## Distance to the site's neighbours and change in volume per atom of point defects in crystals that contain cadmium

This table covers 16 point defects in crystals that contain cadmium and gives distance to the site's neighbours and change in volume per atom for each. The values come from LDA calculations run in CP2K.

| crystal | crystal structure | defect | mean distance to neighbours (Å) | change in volume (%) |
|---|---|---|---|---|
| Cd2TeSe | Pmn2_1 | 25% Bi | 2.794 | 0.2 |
| CdHg2Te3 | P3m1 | Br-doped, cell of 24 atoms | 2.949 | 1.0 |
| CdSiP2 | I-42d | Zn-doped, cell of 32 atoms | 2.314 | 0.7 |
| Mg2ZnCdO4 | Pm | 12.5% Bi | 2.266 | 4.1 |
| ZnAl4CdO8 | F-43m | 25% Ge | 2.048 | 5.1 |
| Cd3HgTe3S | P3m1 | 8.33% P | 2.474 | −2.3 |
| CdSiAs2 | I-42d | 25% Ga | 2.497 | −0.9 |
| ZnCd5Hg2Se8 | Cm | As-doped, cell of 32 atoms | 2.543 | −0.3 |
| Cd4Hg2SeS5 | P3m1 | Al-doped, cell of 36 atoms | 2.362 | −0.6 |
| Cd2HgS3 | Imm2 | Al-doped, −0.75% biaxial strain in the (001) plane, cell of 30 atoms | 2.274 | −0.6 |
| MgZn3Cd4O8 | Pm | 25% Ga | 1.903 | −2.9 |
| Cd4Se3S | Pm | 8.33% As | 2.553 | −0.2 |
| Al2CdS4 | spinel | Si-doped, cell of 28 atoms | 2.414 | 0.0 |
| CdSnS3 | R32 | Zn-doped, cell of 40 atoms | 2.572 | −1.2 |
| CdP2 | Pna2_1 | Te-doped, cell of 24 atoms | 2.587 | 3.4 |
| Mg4CdS5 | R3m | 20% I | 3.035 | 11.1 |

The change in volume per atom ranges from −2.9 % for MgZn3Cd4O8 with 25% Ga to 11.1 % for Mg4CdS5 with 20% I. Across these rows, change in volume per atom and distance to the site's neighbours vary without a clear pattern. Split the table. The 3 crystals that contain magnesium average 4.1 % in change in volume per atom, the remaining ones 0.3 %.